Results for crystals that contain lanthanum: maximum zone-centre phonon frequency without LO shift and elastic constant C11

For 9 crystals that contain lanthanum we calculated maximum zone-centre phonon frequency without LO shift and elastic constant C11 with PBE, using VASP 6.6.1, and collected the results in the table.

| crystal | structure | max. phonon at Γ, no LO shift (cm⁻¹) | C11 (GPa) |
|---|---|---|---|
| NaCaLaI6 | P312 | 150.6 | 24 |
| LaSc3 | Fm-3m | 180.0 | 50 |
| Li2LaGa | Heusler | 317.6 | 75 |
| LaYS3 | P3m1 | 279.0 | 93 |
| La3AlGe | Pm-3m | 201.1 | 97 |
| Li3LaSbP | P3m1 | 417.2 | 101 |
| LaAl2 | cubic Laves | 312.7 | 139 |
| LaLuGa2O6 | P4/mmm | 768.3 | 307 |
| KLaTi2O6 | Fm-3m | 804.2 | 319 |

Crystals with a higher maximum zone-centre phonon frequency without LO shift mostly have a higher elastic constant C11 as well. Li2LaGa and La3AlGe go against this. The maximum zone-centre phonon frequency without LO shift is 317.6 cm⁻¹ for Li2LaGa and 201.1 cm⁻¹ for La3AlGe, while the elastic constant C11 is 75 GPa for Li2LaGa and 97 GPa for La3AlGe, so Li2LaGa has the lower elastic constant C11 despite its higher maximum zone-centre phonon frequency without LO shift. For the maximum zone-centre phonon frequency without LO shift, the two ends of the table are NaCaLaI6 at 150.6 cm⁻¹ and KLaTi2O6 at 804.2 cm⁻¹.